## Computed surface energy and mean nearest-neighbour distance of films with (100) faces

For 16 films with (100) faces, the table reports the surface energy and mean nearest-neighbour distance. These are calculated values: MACE was used with MACE-MPA-0 throughout.

| crystal | crystal structure | film | surface energy (J/m²) | mean nearest-neighbour distance (Å) |
|---|---|---|---|---|
| VPt4Mo(100) | C2/m | 16.8 Å | 2.144 | 2.717 |
| CoP(100) | Pnma | 7.5 Å | 2.083 | 2.208 |
| NbAs(100) | I4_1md | 6.9 Å | 2.042 | 2.589 |
| TiSi(100) | Cmmm | 7.2 Å | 1.781 | 2.633 |
| TiNiSi2(100) | Pmn2_1 | 3.8 Å | 1.522 | 2.376 |
| SnO2(100) | Pbcn | 4.8 Å | 1.433 | 2.008 |
| NbAs2(100) | C2/m | 12.2 Å | 1.414 | 2.629 |
| TiGa3(100) | I4/mmm | 5.6 Å | 1.334 | 2.710 |
| CoIrSiGe(100) | P2_1 | 18.8 Å | 1.238 | 2.391 |
| Sr2InSbN4(100) | C2/m | 17.4 Å | 1.229 | 2.314 |
| NiRuSi4(100) | C2/m | 12.5 Å | 1.214 | 2.341 |
| NdAu2Si2(100) | I4/mmm | 4.3 Å | 0.946 | 2.624 |
| Li3Mg2(100) | C2/m | 14.4 Å | 0.702 | 2.937 |
| MnGaFeBi(100) | Pmn2_1 | 4.1 Å | 0.657 | 2.532 |
| GaInAs2(100) | C2 | 21.1 Å | 0.487 | 2.532 |
| Pb3TeSe2(100) | Immm | 4.5 Å | 0.167 | 2.885 |

VPt4Mo(100) has the highest surface energy in this set, 2.144 J/m², while Pb3TeSe2(100) has the lowest, 0.167 J/m². The surface energy does not follow the mean nearest-neighbour distance in any clear way here. The mean nearest-neighbour distance hardly separates TiSi(100) (2.633 Å) from NdAu2Si2(100) (2.624 Å), whereas the surface energy does: 1.781 J/m² for TiSi(100) and 0.946 J/m² for NdAu2Si2(100).